Crystals that contain hafnium and their densities

The table lists the densities of 14 crystals that contain hafnium, calculated with PBE+D3(BJ) in VASP. Of the quantities in the table, the mean atomic mass alone is fixed by the formula and is not a calculated result.

| crystal | mean atomic mass (u) | density (g/cm³) |
|---|---|---|
| ZrHfVSe6 (P3m1) | 88.3 | 6.540 |
| HfNbSe4 (C2/m) | 97.9 | 7.311 |
| ZrHfTeO3 (Pmm2) | 74.2 | 6.992 |
| HfTeSe (P-3m1) | 128.4 | 8.041 |
| Hf3TiTe4Se4 (P3m1) | 117.5 | 7.643 |
| Hf3SnSe5S3 (P3m1) | 95.4 | 6.714 |
| HfTe2 (CdI2 type) | 144.6 | 8.408 |
| HfGeSeS3 (P3m1) | 71.0 | 5.577 |
| ZrHfVTe6 (P3m1) | 120.7 | 7.484 |
| HfTiTe2Se2 (Pm) | 106.6 | 7.160 |
| HfW2S6 (P3m1) | 82.1 | 7.404 |
| HfMoSe4 (P-3m1) | 98.4 | 7.478 |
| HfPt2TeSe5 (Cm) | 121.2 | 8.854 |
| ZrHfVS6 (P3m1) | 57.0 | 4.757 |

The highest density in the table belongs to HfPt2TeSe5 (8.854 g/cm³), the lowest density to ZrHfVS6 (4.757 g/cm³). A higher density is, for most entries, accompanied by a higher mean atomic mass. One exception concerns ZrHfTeO3 and ZrHfVSe6. The density is higher for ZrHfTeO3 (6.992 g/cm³) than for ZrHfVSe6 (6.540 g/cm³), whereas the mean atomic mass is lower for ZrHfTeO3 (74.2 u) than for ZrHfVSe6 (88.3 u). The lower density of ZrHfVSe6 compared with ZrHfTeO3, despite its heavier atoms, follows from its volume per atom of 22.4 Å³, against 17.6 Å³. Density being mean atomic mass over volume per atom, no other factor is involved. Although the density of ZrHfVTe6, 7.484 g/cm³, is almost equal to that of HfW2S6, 7.404 g/cm³, their mean atomic masses differ clearly, at 120.7 u and 82.1 u.